Listed here are 8 crystals of three elements with their Fermi velocity, density of states near the Fermi level and elastic constant C11. All values were calculated with vdW-DF-cx in SIESTA.

```
crystal                mean Fermi velocity (×10⁵ m/s)  DOS within 0.2 eV of the Fermi level (states/eV per atom)  C11 (GPa)
LiMgCd (half-Heusler)                             9.2                                                      0.495       38.3
LiIn2Rh (Heusler)                                 8.9                                                      0.378      115.6
Li2CuSb (Heusler)                                 6.4                                                      0.317       40.6
Li2InPt (F-43m)                                   8.7                                                      0.358       90.3
Ni2PI (P-6m2)                                     3.4                                                      0.815      132.9
Cu2AsF (P-4m2)                                    6.9                                                      0.242       78.5
LuTlCu2 (Heusler)                                 8.0                                                      0.306      139.0
LiIn2Pt (Heusler)                                11.3                                                      0.239      101.7
```

Of all entries, LuTlCu2 has the highest elastic constant C11 (139.0 GPa) and LiMgCd the lowest (38.3 GPa). No clear connection between elastic constant C11 and Fermi velocity appears in these data. Taking only the 5 crystals that contain lithium, the mean elastic constant C11 comes to 77.3 GPa. The remaining crystals give 116.8 GPa.